For 10 crystals of space group Pmm2 that contain zinc, the formation energy, band gap and lattice parameter a were determined by calculation. The method was WC and the code was SIESTA. The column for mean atomic mass is taken from the formula and is not a result of the calculations. It should be borne in mind that such calculations cannot show whether every crystal considered here can be made, and some are purely hypothetical.

| crystal | mean atomic mass (u) | formation energy (eV/atom) | band gap (eV) | a (Å) |
|---|---|---|---|---|
| Ca2Zn2SO3 | 36.37 | -1.8981 | 1.3 | 3.2543 |
| CaZnSO | 38.38 | -1.6220 | 1.9 | 3.6077 |
| Ca2Zn2S3O | 40.39 | -1.5117 | 1.6 | 3.5739 |
| Ti3Zn | 52.25 | -0.0440 | 0.0 | 2.7767 |
| Zn4TeSe2S | 72.39 | -0.5582 | 0.9 | 4.0506 |
| Mg2Zn2Te3Se | 80.14 | -0.6258 | 1.4 | 4.3562 |
| ZnAg6Si | 92.59 | 0.0350 | 0.0 | 2.8909 |
| ZnPbSeS | 95.90 | -0.4281 | 0.0 | 4.1004 |
| Zn2Cd2Te3Se | 102.17 | -0.3476 | 0.7 | 4.3752 |
| Lu2Zn3In3 | 111.32 | -0.2947 | 0.0 | 4.2172 |

Among the 3 crystals that contain calcium, the mean band gap is 1.6 eV. The remaining crystals have a mean of 0.4 eV. In broad terms, the band gap tends to be smaller where the formation energy is higher. Comparing Ca2Zn2S3O with Ca2Zn2SO3 illustrates a departure from the trend. With a formation energy of -1.5117 eV/atom against -1.8981 eV/atom, Ca2Zn2S3O might be expected to follow the pattern, yet its band gap of 1.6 eV is larger than the 1.3 eV found for Ca2Zn2SO3.